**Computed outward shift of the neighbours and maximum atomic spin moment for point defects in crystals that contain indium**

All values below are calculated results, not measurements: outward shift of the neighbours and maximum atomic spin moment of 6 point defects in crystals that contain indium, obtained with PBEsol using GPAW 26.7.0.

| crystal | crystal structure | defect | mean outward shift of neighbours (Å) | max. spin moment of an atom (μB) |
|---|---|---|---|---|
| AlInP2 | R3m | P vacancy (next to 3 Al and 1 In), cell of 27 atoms | -0.14 | 0.05 |
| AlGa4InAs6 | P3m1 | Al-on-As antisite (site 3 of 6), cell of 36 atoms | 0.02 | 0.01 |
| Al5InN6 | R3 | N vacancy (site 4 of 4), cell of 23 atoms | 0.03 | 0.06 |
| ScAl2InO6 | R3 | In vacancy, cell of 39 atoms | 0.13 | 0.29 |
| Al3InO6 | R3 | Al vacancy (site 2 of 3), cell of 39 atoms | 0.20 | 0.22 |
| AlInTeC | R3m | In vacancy, cell of 27 atoms | 0.42 | 0.23 |

Outward shift of the neighbours ranges from -0.14 Å for the P vacancy in AlInP2 to 0.42 Å for the In vacancy in AlInTeC. In most cases, the crystal with the larger maximum atomic spin moment also has the larger outward shift of the neighbours. Compare the P vacancy in AlInP2 with the Al-on-As antisite in AlGa4InAs6: maximum atomic spin moment 0.05 μB against 0.01 μB, so the P vacancy in AlInP2 has the larger maximum atomic spin moment. Its outward shift of the neighbours, -0.14 Å, is still smaller than the 0.02 Å of the Al-on-As antisite in AlGa4InAs6.